For 10 point defects in crystals that contain caesium, the maximum atomic spin moment and maximum gap near the Fermi level given below were calculated with HSE06@PBE in GPAW. Structural relaxation preceded these calculations and used PBEsol.

| crystal | crystal structure | defect | max. spin moment of an atom (μB) | max. gap near the Fermi level (eV) |
|---|---|---|---|---|
| CsBe2BO3F2 | R32 | Cs interstitial, cell of 37 atoms | 0.11 | 5.02 |
| Cs2BrCl | P4/mmm | Cl interstitial, +1.2% biaxial strain in the (001) plane, cell of 33 atoms | 0.20 | 3.31 |
| Cs2HF | R-3m | H vacancy, cell of 27 atoms | 0.01 | 3.04 |
| CsHClF | Ima2 | Se-doped, cell of 32 atoms | 0.34 | 2.80 |
| Cs2YAgCl6 | Fm-3m | Te-doped, cell of 30 atoms | 0.34 | 2.60 |
| Cs2HgS2 | Pbam | Ag-doped, cell of 30 atoms | 0.18 | 2.44 |
| Cs2SnCl6 | Fm-3m | Cl vacancy, cell of 35 atoms | 0.20 | 2.35 |
| CsAgO | I4/mmm | 25% Pb | 0.13 | 1.82 |
| Cs2S3 | Cmc2_1 | P-doped, cell of 30 atoms | 0.20 | 1.53 |
| CsRbSiAs2 | Ima2 | Sn-doped, cell of 30 atoms | 0.16 | 0.79 |

The Cs interstitial in CsBe2BO3F2 has the largest maximum gap near the Fermi level in the table, at 5.02 eV, and Sn-doped CsRbSiAs2 the smallest, at 0.79 eV. No consistent trend links the maximum atomic spin moment to the maximum gap near the Fermi level here. The 3 crystals that contain fluorine have a mean maximum gap near the Fermi level of 3.62 eV, the others one of 2.12 eV.